We consider 8 point defects in crystals that contain iron. For each of them, maximum atomic spin moment and density of states near the Fermi level were calculated with PBE, using Quantum ESPRESSO.

```
crystal    crystal structure                                             defect  max. spin moment of an atom (μB)  DOS within 0.4 eV of the Fermi level (states/eV per atom)
GeFe2O4               spinel                       Fe vacancy, cell of 27 atoms                              3.55                                                        0.3
CsFeSe2                 Immm                       Cs vacancy, cell of 31 atoms                              2.36                                                        0.6
NaFeAs                P4/nmm                       Na vacancy, cell of 23 atoms                              0.27                                                        0.7
FeCoMo4B4               P4/m                                             25% Ga                              1.97                                                        0.7
Fe3CoB4                   Pm                                              25% P                              0.76                                                        0.7
FePt                  P4/mmm  6.25% Au, +1.6% biaxial strain in the (001) plane                              3.06                                                        0.8
FeNiPt2               P4/mmm                                           12.5% Cu                              3.24                                                        0.9
Fe                    I4/mmm    3.12% Ni, +3% biaxial strain in the (001) plane                              2.51                                                        0.9
```

The maximum atomic spin moment ranges from 0.27 μB for the Na vacancy in NaFeAs to 3.55 μB for the Fe vacancy in GeFe2O4. So the Fe vacancy in GeFe2O4 has the largest value, and the Na vacancy in NaFeAs has the smallest. We look for a trend between the density of states near the Fermi level and the maximum atomic spin moment. This table shows none.